Density and volume per atom of crystals that contain ruthenium

The table covers 7 crystals that contain ruthenium. Its columns give the density and volume per atom, computed with r2SCAN in VASP. Unlike the other values, the mean atomic mass is simply worked out from the formula.

| crystal | density (g/cm³) | mean atomic mass (u) | volume per atom (Å³) |
|---|---|---|---|
| Ni3RuSi2Ge2 (Pm) | 7.64 | 60 | 13.0 |
| Al4Ir2Ru2Mo (P3m1) | 8.66 | 88 | 16.8 |
| ZrRu3N4 (Cmmm) | 9.09 | 56 | 10.3 |
| TiAlRu2 (P4/mmm) | 8.28 | 69 | 13.9 |
| TiRu3O8 (Immm) | 6.31 | 40 | 10.5 |
| Ta2RuOs (Imm2) | 16.91 | 163 | 16.0 |
| TiTaRu2 (P4/mmm) | 11.86 | 108 | 15.1 |

- The volume per atom ranges from 10.3 Å³ for ZrRu3N4 to 16.8 Å³ for Al4Ir2Ru2Mo.
- Crystals with a higher mean atomic mass tend to have a larger volume per atom as well. The rule is not strict.
- Compare ZrRu3N4 and TiRu3O8. ZrRu3N4 has the higher mean atomic mass, 56 u against 40 u. But its volume per atom, 10.3 Å³, is smaller than the 10.5 Å³ of TiRu3O8.